Crystals that contain nitrogen: calculated density and volume per atom

For 15 crystals that contain nitrogen, the density and volume per atom given below were calculated with PBE+D3(BJ) using VASP. The formula alone fixes the mean atomic mass, so this column is not a calculated result.

```
crystal              density (g/cm³)  volume per atom (Å³)  mean atomic mass (u)
LiH2N (Fddd)                    1.29                  7.38                   5.7
Ga2B3AsN4 (R3m)                 5.31                  9.46                  30.3
ScB5N6 (R32)                    2.67                  9.50                  15.3
ScB7N8 (P-6m2)                  2.44                  9.89                  14.5
AlBN2 (R3)                      2.53                 10.78                  16.5
GaN (P6_3mc)                    6.28                 11.07                  41.9
Zn4SiGe2SnN8 (P1)               5.88                 11.76                  41.6
Zn2BiSbN4 (I-4m2)               8.69                 12.36                  64.7
MgZnBiSbN4 (I-4m2)              8.00                 12.36                  59.6
AlP5N6 (P-6m2)                  2.89                 12.71                  22.2
Al4B4As3PN4 (P-6m2)             3.27                 14.70                  28.9
InCuNCl (R3m)                   6.13                 15.43                  57.0
AlCuNCl (R3m)                   3.72                 15.63                  35.0
TaBrN (P-3m1)                   8.78                 17.32                  91.6
GaInAsN (P3m1)                  5.93                 19.14                  68.4
```

Crystals with a higher mean atomic mass mostly have a higher density as well. For GaInAsN and GaN, the mean atomic mass is 68.4 u and 41.9 u, and the density is 5.93 g/cm³ and 6.28 g/cm³. Here the crystal with the higher mean atomic mass has the lower density, against the tendency. The heavier atoms of GaInAsN do not make it denser than GaN, because they are spread over more space. Its volume per atom, 19.14 Å³, exceeds the 11.07 Å³ of GaN, and density is mass divided by volume per atom. The highest density belongs to TaBrN, at 8.78 g/cm³. The lowest belongs to LiH2N, at 1.29 g/cm³. Averaged over the 3 crystals that contain zinc, the density is 7.52 g/cm³. For the remaining crystals the mean is 4.27 g/cm³.